# A table of bulk modulus, band gap and formation energy for crystals of space group P6_3/m

We begin with a table of 8 crystals of space group P6_3/m and their bulk modulus, band gap and formation energy. The values come from calculations with PBE, carried out in the unnamed code. We should keep in mind that the mean atomic mass is taken from the formula. It is not a calculated result.

```
crystal	bulk modulus (GPa)	band gap (eV)	mean atomic mass (u)	formation energy (eV/atom)
Si3N4	233.75	4.25	20.0	-1.0604
Sr3AlN3	55.90	0.51	47.4	-0.7837
Sr3GaN3	60.53	0.58	53.5	-0.6211
Sc3Ru2	103.11	0.00	67.4	-0.2776
InMo3Te3	33.00	0.00	112.2	-0.2462
Hf3Ru2	145.96	0.00	147.5	-0.2086
Ge3N4	174.34	1.82	39.1	-0.0005
Sn3P4	39.39	0.00	68.6	0.2355
```

There is a tendency in the table for the band gap to be smaller where the mean atomic mass is higher. Sr3GaN3 and Sr3AlN3 are one example that goes against this tendency. Sr3GaN3 has the higher mean atomic mass (53.5 u against 47.4 u), but its band gap is larger: 0.58 eV against 0.51 eV. The 4 crystals that contain nitrogen have a mean band gap of 1.79 eV, while the others average 0.00 eV.